# Formation energy, volume per atom, Young's modulus and bulk modulus for a set of crystals of four elements

This table covers 18 crystals of four elements. The formation energy, volume per atom, Young's modulus and bulk modulus shown for each were calculated with PET-OMat-S+D3(BJ), with UPET as the code.

| crystal | structure | formation energy (eV/atom) | volume per atom (Å³) | Young's modulus (GPa) | bulk modulus (GPa) |
|---|---|---|---|---|---|
| MgGeSbAs | I2_12_12_1 | -0.082 | 27.6 | 51 | 48.1 |
| Ga5InSb3As3 | P3m1 | -0.137 | 26.8 | 76 | 54.8 |
| MnBiSbTe4 | R3m | -0.173 | 30.0 | 49 | 38.1 |
| GeSnBi4Te8 | Cm | -0.210 | 32.5 | 45 | 42.5 |
| Bi5SbTe8Se | Cm | -0.232 | 32.8 | 46 | 39.2 |
| Cd4PTe2Br | Pmm2 | -0.339 | 32.2 | 27 | 32.1 |
| WMoTe2Se2 | P-6m2 | -0.358 | 22.0 | 86 | 54.9 |
| AlGaTeSe | P3m1 | -0.433 | 27.3 | 42 | 27.6 |
| Ga2In4Se3S3 | Cm | -0.519 | 24.4 | 37 | 26.8 |
| AlGa4In2N7 | Imm2 | -0.544 | 12.4 | 221 | 161.6 |
| Cs5Sr2Bi2Sb | I4mm | -0.546 | 49.4 | 20 | 14.8 |
| AlGa3Cd2Se8 | C2 | -0.636 | 25.5 | 52 | 37.9 |
| Si4GeSnN8 | Pm | -0.794 | 11.7 | 201 | 183.8 |
| Mg3Si2SnN6 | P31m | -0.848 | 11.7 | 191 | 146.0 |
| BaCa2AsP | P4mm | -1.002 | 35.3 | 22 | 28.4 |
| Y4AlGaN6 | R3 | -1.360 | 15.2 | 100 | 123.9 |
| Zr3HfSe7S | P3m1 | -1.385 | 24.0 | 69 | 40.6 |
| Zr2HfSe2S4 | Cm | -1.569 | 22.7 | 64 | 37.4 |

If we take only the 4 crystals that contain nitrogen, the mean volume per atom is 12.8 Å³. For the rest it is 29.5 Å³. On the whole, the volume per atom goes down as the Young's modulus goes up: where the Young's modulus is higher, the volume per atom is mostly smaller. For MgGeSbAs against Ga2In4Se3S3 it works the other way: the higher Young's modulus belongs to MgGeSbAs (51 GPa against 37 GPa), but the volume per atom of MgGeSbAs is larger (27.6 Å³ against 24.4 Å³).